For each of 8 crystals of space group Pa-3, the table lists the lattice parameter a, elastic constant C12 and longitudinal speed of sound. These are computed values, obtained with SevenNet-0 as implemented in SevenNet.

| crystal | a (Å) | C12 (GPa) | longitudinal speed of sound (km/s) |
|---|---|---|---|
| RuO2 | 4.8979 | 222 | 7.126 |
| PdTe2 | 6.6915 | 66 | 3.131 |
| PdAs2 | 6.0957 | 102 | 4.148 |
| TiO2 | 4.8796 | 155 | 8.945 |
| PtAs2 | 6.0594 | 113 | 4.046 |
| PdSe2 | 6.2418 | 68 | 3.329 |
| IrO2 | 4.9343 | 216 | 5.726 |
| NiAs2 | 5.7912 | 98 | 4.500 |

No crystal in the table exceeds the lattice parameter a of PdTe2, which is 6.6915 Å, and none falls below that of TiO2, which is 4.8796 Å. Crystals with a higher longitudinal speed of sound mostly have a smaller lattice parameter a.

Compare PdAs2 with PtAs2. The longitudinal speed of sound of PdAs2 is higher (4.148 km/s against 4.046 km/s), while its lattice parameter a is larger (6.0957 Å against 6.0594 Å), contrary to the tendency. The 3 crystals that contain oxygen have a mean lattice parameter a of 4.9039 Å. For the others, the mean is 6.1759 Å.